## Calculated refractive index, longitudinal speed of sound and formation energy of crystals that contain lithium

For 7 crystals that contain lithium, the table shows refractive index, longitudinal speed of sound and formation energy. These are results of PBEsol calculations run in Quantum ESPRESSO.

```
crystal         structure  long-wavelength refractive index  longitudinal speed of sound (km/s)  formation energy (eV/atom)
Li9PN2               R-3m                               2.4                                 7.6                       -0.42
Li4H3I              Pm-3m                               2.0                                 4.9                       -0.35
Na3LiCl4            Pm-3m                               1.6                                 4.8                       -1.83
Na3Li3Br2Cl4         C2/m                               1.7                                 4.3                       -1.78
K2Li2TeS             Imma                               2.1                                 3.8                       -1.14
Li4I3Cl             Pm-3m                               2.0                                 3.4                       -1.46
LiBr          zinc blende                               1.7                                 3.1                       -1.66
```

Crystals with a higher refractive index mostly have a higher formation energy as well. One exception: K2Li2TeS has a higher refractive index than Li4H3I, 2.1 against 2.0, but a lower formation energy, -1.14 eV/atom against -0.35 eV/atom. Li4H3I has the highest formation energy in the table, at -0.35 eV/atom, and Na3LiCl4 the lowest, at -1.83 eV/atom.